We collect here the density, density of states near the Fermi level and formation energy of 9 crystals of space group P-6m2. Each value was computed with TPSS using VASP.

```
crystal,density (g/cm³),DOS within 0.2 eV of the Fermi level (states/eV per atom),formation energy (eV/atom)
ZrHfN2,10.421,0.27,-1.82
BaPtSb,8.478,0.66,-0.92
TaNbCN,11.094,0.52,-0.77
TiNbAlC,5.260,0.34,-0.70
TaWCN,15.027,0.18,-0.56
ZrRuN2,8.216,0.69,-0.22
NiRu5,11.902,0.97,0.05
NiRh5,11.899,1.82,0.07
NiMo5,9.892,1.13,0.36
```

Of the crystals listed, TaWCN has the highest density, at 15.027 g/cm³. The lowest density belongs to TiNbAlC, at 5.260 g/cm³. The formation energy varies without a clear dependence on the density.